## Results for crystals of space group P-6m2: lattice parameter a and minimum direct gap

The table lists the lattice parameter a and minimum direct gap of 7 crystals of space group P-6m2, calculated with WC in GPAW 26.7.0. The column of mean atomic mass follows from the chemical formula and was not calculated.

```
crystal  a (Å)  mean atomic mass (u)  minimum direct gap (eV)
LaYO3    6.115                 55.16                     2.14
SnSiO4   5.755                 35.13                     2.83
SiGe     3.911                 50.36                     0.43
ZrSiO4   5.843                 30.55                     5.10
LaScO3   5.944                 46.37                     1.96
HfSiO4   5.841                 45.10                     4.96
LaLuO3   6.069                 72.38                     2.08
```

The largest minimum direct gap in the table belongs to ZrSiO4, the smallest minimum direct gap to SiGe. In most cases, where the minimum direct gap is larger, the mean atomic mass is lower. The tendency does not hold for LaYO3 and LaScO3. Although LaYO3 has a larger minimum direct gap (2.14 eV, compared with 1.96 eV), its mean atomic mass is higher: 55.16 u against 46.37 u. The tendency also fails for LaLuO3 and SiGe. Of the two, LaLuO3 has the larger minimum direct gap, at 2.08 eV against 0.43 eV, while its mean atomic mass (72.38 u) is higher than that of SiGe (50.36 u).